Calculated quantities: electron affinity, band gap and ionisation energy. Set: 9 films with (010) faces. Method: PBE+D3. Program: CP2K 2026.2. Atomic positions and cell parameters were taken from a preceding PBEsol relaxation.

```
crystal	crystal structure	film	electron affinity (eV)	band gap (eV)	ionisation energy (eV)
BiF3(010)	Pnma	7.2 Å	4.12	4.4	8.5
CsPbBr3(010)	Pnma	6.8 Å	2.28	3.5	5.8
GaAlN2(010)	Cm	7.9 Å	3.45	2.3	5.7
SrCa3O4(010)	C2/m	8.6 Å	1.35	2.0	3.3
InAlN2(010)	Pna2_1	16.6 Å	4.19	1.4	5.6
Li2Ga2Se3S(010)	Cm	7.9 Å	4.26	1.4	5.6
ZnHg2Te2S(010)	Imm2	4.4 Å	3.39	1.1	4.5
Al2GaIn3N6(010)	Cm	14.9 Å	4.34	0.8	5.1
SiGe2Sn(010)	Fmm2	9.9 Å, H-capped	3.94	0.6	4.5
```

- Of all entries, BiF3(010) has the highest ionisation energy, 8.5 eV, and SrCa3O4(010) the lowest, 3.3 eV.
- On the whole, ionisation energy follows band gap. Entries with a larger band gap mostly show a higher ionisation energy.
- SrCa3O4(010) and Al2GaIn3N6(010) deviate from this tendency. SrCa3O4(010) has the larger band gap of the two (2.0 eV against 0.8 eV), yet its ionisation energy is lower than that of Al2GaIn3N6(010) (3.3 eV against 5.1 eV).